Calculated formation energy, lattice parameter c and band gap of crystals of space group Amm2 that contain phosphorus

The following table collects formation energy, lattice parameter c and band gap for 10 crystals of space group Amm2 that contain phosphorus. These are calculated values, obtained with vdW-DF-cx using SIESTA 5.4.2.

```
crystal     formation energy (eV/atom)  c (Å)  band gap (eV)
Ga4Sb3P                        -0.1420  12.05           0.00
GaIn3Sb3P                      -0.0416  12.66           0.00
In4Sb3P                        -0.0600  12.85           0.00
HfPN3                          -1.0831   8.72           0.68
Li4SiPCN3                      -0.3673   9.20           1.15
Ga2In2SbP3                     -0.1636  11.84           0.00
Li4Si2PN3                      -0.3231  10.71           0.50
Ga2In2Sb3P                     -0.0868  12.51           0.00
TiPN3                          -1.0508   8.49           0.51
Li4PC2N3                       -0.4637   8.89           2.27
```

The formation energy and the band gap tend to move in opposite directions: where the formation energy is higher, the band gap is mostly smaller. We should not read too much into this tendency. For Li4SiPCN3 the formation energy is -0.3673 eV/atom and for TiPN3 it is -1.0508 eV/atom, so Li4SiPCN3 has the higher formation energy. Its band gap, however, is larger, at 1.15 eV against 0.51 eV. On average, the band gap is 1.31 eV for the 3 crystals that contain lithium and 0.17 eV for the rest. It should be kept in mind that these calculations say nothing about whether every crystal here can be made. Some are known only as calculated structures.